## Data on films that contain indium: band gap, ionisation energy and electron affinity

The band gap, ionisation energy and electron affinity of the 7 films that contain indium in the following table are calculated values, obtained with PBE as implemented in Quantum ESPRESSO 7.5. Before these calculations, all structures were relaxed with PBEsol.

| crystal | crystal structure | film | band gap (eV) | ionisation energy (eV) | electron affinity (eV) |
|---|---|---|---|---|---|
| InI(001) | – | 12 Å, In at the surface | 1.49 | 5.07 | 3.6 |
| InN(110) | zinc blende | 10.6 Å | 0.43 | 5.21 | 4.8 |
| In2IBr(110) | Amm2 | 9.8 Å | 1.34 | 4.78 | 3.4 |
| ScAlIn2N4(110) | – | 9 Å, Al at the surface | 0.20 | 4.25 | 4.1 |
| In2O3(0001) | R-3c | 12.1 Å | 1.32 | 6.31 | 5.0 |
| GaInN2(11-20) | – | 7 Å, Ga at the surface | 0.91 | 5.65 | 4.7 |
| Al2InP3(010) | Imm2 | 11.9 Å | 1.11 | 5.53 | 4.4 |

The ionisation energy is highest for In2O3(0001), at 6.31 eV, and lowest for ScAlIn2N4(110), at 4.25 eV. The electron affinity and the ionisation energy tend to rise together: where the electron affinity is larger, the ionisation energy is mostly higher too. The tendency does not hold for every pair. InN(110) has the larger electron affinity (4.8 eV against 4.7 eV for GaInN2(11-20)), yet its ionisation energy of 5.21 eV is lower than that of GaInN2(11-20), at 5.65 eV.